## Sheets that contain sulfur: minimum direct gap and layer spacing

The table lists the minimum direct gap and layer spacing of 11 sheets that contain sulfur, as calculated with PBE+D3(BJ) in VASP.

| crystal | form | minimum direct gap (eV) | layer spacing (Å) |
|---|---|---|---|
| BiSbTe2S | parallel, Te over Te | 0.84 | 10.7638 |
| Bi2S3 | parallel, S over Bi | 0.86 | 9.3912 |
| Al2SeS | parallel, Se over Al | 2.56 | 8.0191 |
| GaTlS2 | 2 layers | 0.42 | 7.8895 |
| MoSeS | parallel, Se over S | 1.03 | 6.8244 |
| ZrSeS | parallel, S over Se | 1.15 | 6.4739 |
| W4Se3S5 | 2 layers | 1.39 | 6.1954 |
| GeSn3Se7S | 2 layers | 0.43 | 5.9838 |
| Zr2TiSe3S3 | 2 layers | 0.64 | 5.8487 |
| ZrS2 | 4 layers | 1.60 | 5.7253 |
| PtSnSe3S | 4 layers | 0.64 | 5.3831 |

- For BiSbTe2S, a layer spacing of 10.7638 Å is calculated, which is the largest in the table. The smallest layer spacing is that of PtSnSe3S, 5.3831 Å.
- When the minimum direct gap and the layer spacing are compared across the table, no consistent relation is found.
- Among the listed crystals, 7 contain selenium. Their mean layer spacing is 6.3898 Å, against 8.4424 Å for the others.